## Computed work function and mean nearest-neighbour distance for films that contain copper

Calculations with r2SCAN in the unnamed plane-wave code gave the work function and mean nearest-neighbour distance listed here for 8 films that contain copper.

```
crystal            crystal structure                     film  work function (eV)  mean nearest-neighbour distance (Å)
Al6Ni2CuPt(11-20)               P3m1                    6.1 Å               4.765                                 2.42
Ni2Cu5(100)                     C2/m                    4.1 Å               4.541                                 2.40
YCu(110)                   CsCl type                   12.1 Å               3.251                                 2.88
Al2NiCu(110)                  P4/mmm                   10.2 Å               4.718                                 2.47
Hf4CuAuPt2(110)                    –   9 Å, Au at the surface               4.145                                 2.76
In8Cu3Ag3Pd4(100)                  –  10 Å, Pd at the surface               4.401                                 2.60
CuBi(11-20)                NiAs type                    8.8 Å               4.223                                 2.63
CuAuSn2(10-10)                     –   7 Å, Sn at the surface               4.337                                 2.63
```

Crystals with a larger work function mostly had a smaller mean nearest-neighbour distance. This did not hold for Al6Ni2CuPt(11-20) and Ni2Cu5(100). Al6Ni2CuPt(11-20) had a larger work function (4.765 eV, against 4.541 eV for Ni2Cu5(100)), and yet its mean nearest-neighbour distance was larger: 2.42 Å against 2.40 Å. Al6Ni2CuPt(11-20) had the largest work function, 4.765 eV, and YCu(110) the smallest, 3.251 eV.